Calculated elastic constant C11, volume per atom, elastic constant C44 and elastic constant C12 of crystals that contain lead

This data set lists the elastic constant C11, volume per atom, elastic constant C44 and elastic constant C12 of 13 crystals that contain lead, all calculated with GFN1-xTB in tblite.

```
crystal,structure,C11 (GPa),volume per atom (Å³),C44 (GPa),C12 (GPa)
Ge7Pb,I-42m,96,26.083,35,50
Si2Ge4SnPb,P3m1,74,26.869,18,55
Ge5Sn4Pb,R3m,82,29.279,18,45
ZnPb6Se7,R-3m,95,25.472,13,61
Si5PbN8,F-43m,356,9.915,152,123
Si3Ge3PbC,P3m1,140,21.607,27,59
Si4PbC5,I-4m2,376,12.269,140,52
Ge4Sn5Pb,R3m,73,30.589,17,41
Si4Ge5Pb,I-4m2,116,24.726,36,36
Si5PbC6,P31m,358,12.050,94,116
Si2PbN4,R3m,328,10.774,113,86
Si7PbC8,F-43m,304,11.862,156,136
ZnPb3Se4,R-3m,96,24.914,20,64
```

The volume per atom is largest for Ge4Sn5Pb, with 30.589 Å³, and smallest for Si5PbN8, with 9.915 Å³. The volumes per atom and elastic constants C11 in the table broadly move in opposite directions, so that a crystal with a larger volume per atom usually has a lower elastic constant C11.

An example that runs the other way is Si4PbC5, whose volume per atom of 12.269 Å³ is larger than the 10.774 Å³ of Si2PbN4, while its elastic constant C11, 376 GPa, is higher than the 328 GPa found for Si2PbN4. Averaged over the 6 crystals that contain germanium, the volume per atom is 26.526 Å³. For the remaining crystals the mean is 15.322 Å³.